Calculated electron affinity, surface energy and mean nearest-neighbour distance for films that contain aluminium

The 20 films that contain aluminium in this table are compared by electron affinity, surface energy and mean nearest-neighbour distance. The calculations used PBE and were run in VASP 6.6.1.

| crystal | crystal structure | film | electron affinity (eV) | surface energy (J/m²) | mean nearest-neighbour distance (Å) |
|---|---|---|---|---|---|
| Al4SbAsP2(11-20) | R3m | 6.1 Å | 5.027 | 0.69 | 2.426 |
| GaAlP2(11-20) | R3m | 5.8 Å | 5.020 | 0.88 | 2.357 |
| AlGaO3(11-20) | R3c | 4.9 Å | 4.876 | 1.48 | 1.846 |
| AlGa3As2P2(010) | Cm | 6.0 Å | 4.862 | 0.72 | 2.392 |
| AlGaSbAs(11-20) | R3m | 6.3 Å | 4.785 | 0.55 | 2.530 |
| AlInCu2O4(010) | C2/m | 7.7 Å | 4.418 | 0.77 | 1.886 |
| Al3As2N(100) | I-4m2 | 9.4 Å | 4.229 | 0.55 | 2.172 |
| AlInBAs3(11-20) | P3m1 | 7.9 Å | 4.213 | 0.27 | 2.306 |
| InAlN2(010) | Pmc2_1 | 17.4 Å | 4.168 | 1.45 | 1.961 |
| Al2SbAs(11-20) | R3m | 8.5 Å | 4.133 | 0.54 | 2.522 |
| AlGa2As2P(010) | Imm2 | 12.0 Å | 4.109 | 0.55 | 2.412 |
| GaAlSb2(11-20) | R3m | 8.8 Å | 3.972 | 0.49 | 2.682 |
| AlAs(11-20) | wurtzite | 16.2 Å | 3.787 | 0.64 | 2.461 |
| Al4C3(11-20) | R-3m | 8.4 Å | 3.779 | 1.82 | 1.966 |
| Al2O3(001) | C2/m | 22.0 Å | 3.746 | 1.42 | 1.789 |
| Al2Ga3AsP4(100) | Imm2 | 3.9 Å | 3.676 | 0.60 | 2.319 |
| Al4GaAs5(100) | Imm2 | 4.1 Å | 3.646 | 0.55 | 2.416 |
| NbAlO4(001) | C2/m | 6.2 Å | 3.149 | 0.65 | 1.875 |
| AlBN2(010) | Cm | 5.4 Å | 2.965 | 1.47 | 1.566 |
| Al2BN3(100) | Cmc2_1 | 13.4 Å | 2.053 | 2.59 | 1.695 |

In most of the table, where the mean nearest-neighbour distance is larger, the surface energy is lower. AlAs(11-20) and AlInBAs3(11-20) run against this tendency. Although the mean nearest-neighbour distance of AlAs(11-20) is larger, 2.461 Å as against 2.306 Å, its surface energy (0.64 J/m²) is higher than that of AlInBAs3(11-20) (0.27 J/m²).